The table lists the volume per atom and formation energy of 9 crystals that contain cadmium, calculated with PET-OMat-S in UPET. The column for mean atomic mass is derived from the formula, not from the calculations.

| crystal | structure | mean atomic mass (u) | volume per atom (Å³) | formation energy (eV/atom) |
|---|---|---|---|---|
| Cd5Te4Se | R3m | 115.14 | 35.0 | -0.48 |
| ZnCdTe2 | P-4m2 | 108.25 | 32.8 | -0.46 |
| MnZnCdTe3 | Imm2 | 102.59 | 32.5 | -0.35 |
| Mg3Zn5Cd2Te10 | Pm | 95.03 | 32.4 | -0.58 |
| MgZn3CdTe5 | R3m | 97.09 | 31.9 | -0.54 |
| ScAlCdTe2S2 | C2 | 71.95 | 30.7 | -0.89 |
| MgCdHg3Se5 | Imm2 | 113.33 | 29.8 | -0.48 |
| CdSn2Pb3TeSe5 | Cmmm | 124.49 | 29.2 | -0.46 |
| CdHg3As8 | C222 | 109.46 | 27.4 | 0.04 |

- Across the table, the volume per atom spans from 27.4 Å³ for CdHg3As8 up to 35.0 Å³ for Cd5Te4Se.
- The data give no clear sign that the formation energy depends on the volume per atom.
- Averaged over the 4 crystals that contain zinc, the volume per atom is 32.4 Å³, against 30.4 Å³ for the rest.